Table of crystals that contain magnesium with volume per atom, shear modulus and maximum zone-centre phonon frequency without LO shift

10 crystals that contain magnesium, each with its volume per atom, shear modulus and maximum zone-centre phonon frequency without LO shift. The numbers come from my PET-OMat-S calculations in UPET 0.3.1. Whether each of these crystals can be made is open. Calculations of this kind do not answer it, and some crystals are purely theoretical.

| crystal | structure | volume per atom (Å³) | shear modulus (GPa) | max. phonon at Γ, no LO shift (cm⁻¹) |
|---|---|---|---|---|
| MgHg4Te2Se3 | R3m | 32.47 | 13.53 | 238.8 |
| MgZn3CdS5 | R3m | 21.92 | 25.66 | 377.4 |
| Mg2ZnCdS4 | Pm | 23.09 | 21.43 | 343.3 |
| Mg3ZnO4 | Pm-3m | 9.79 | 102.47 | 503.4 |
| MgZn3CdSe5 | Imm2 | 25.47 | 21.84 | 315.1 |
| MgCd3Cu2O6 | P31m | 14.40 | 18.47 | 522.8 |
| SrYbMg4Sb4 | P2/m | 28.74 | 19.94 | 247.8 |
| MgTl2C2 | P-3m1 | 17.30 | 8.86 | 314.8 |
| Mg2SiGeN4 | P2_1 | 11.44 | 95.68 | 877.9 |
| CaMg2N2 | P-3m1 | 13.42 | 72.35 | 473.9 |

The maximum zone-centre phonon frequency without LO shift and the volume per atom tend to move in opposite directions here. Mg2ZnCdS4 and MgTl2C2 go against this. Mg2ZnCdS4 has the higher maximum zone-centre phonon frequency without LO shift (343.3 cm⁻¹ against 314.8 cm⁻¹), yet its volume per atom is larger: 23.09 Å³ against 17.30 Å³.